The following 14 films with (100) faces are shown with surface energy, work function and mean nearest-neighbour distance. The calculations used PBE and were run in GPAW.

| crystal | crystal structure | film | surface energy (J/m²) | work function (eV) | mean nearest-neighbour distance (Å) |
|---|---|---|---|---|---|
| TiSi(100) | Pnma | 13.1 Å | 2.3 | 2.94 | 2.47 |
| BaAl4(100) | I4/mmm | 9.1 Å | 0.8 | 3.47 | 2.86 |
| CaBe2Ge2(100) | P4/nmm | 12.1 Å | 0.9 | 3.87 | 2.47 |
| ZnCu2(100) | C2/m | 3.9 Å | 1.2 | 4.04 | 2.50 |
| Ti3Pt3SiGe2(100) | I-4m2 | 6.3 Å | 1.9 | 4.30 | 2.51 |
| V2Ga5(100) | P4/mbm | 4.5 Å | 1.5 | 4.32 | 2.56 |
| TiW4(100) | C2/m | 6.5 Å | 3.5 | 4.36 | 2.61 |
| ZnAl4Pd(100) | I422 | 6.2 Å | 1.0 | 4.40 | 2.55 |
| Si2PbC3(100) | Imm2 | 4.9 Å | 1.8 | 4.54 | 1.83 |
| Nb2AsP(100) | Imm2 | 10.2 Å | 2.4 | 4.57 | 2.51 |
| CoIrSiGe(100) | P2_1 | 9.4 Å | 1.2 | 4.58 | 2.39 |
| NiPtSi2(100) | Pmn2_1 | 5.3 Å | 1.5 | 4.67 | 2.31 |
| NiPtGe(100) | I-4m2 | 9.7 Å | 1.3 | 4.85 | 2.42 |
| IrO2(100) | rutile | 9.1 Å | 2.0 | 6.26 | 1.96 |

The surface energy ranges from 0.8 J/m² for BaAl4(100) to 3.5 J/m² for TiW4(100). Sorting these crystals by work function gives no clear order in surface energy. Ti3Pt3SiGe2(100) and TiW4(100) nearly match in work function, at 4.30 eV and 4.36 eV. They differ clearly in surface energy, at 1.9 J/m² and 3.5 J/m².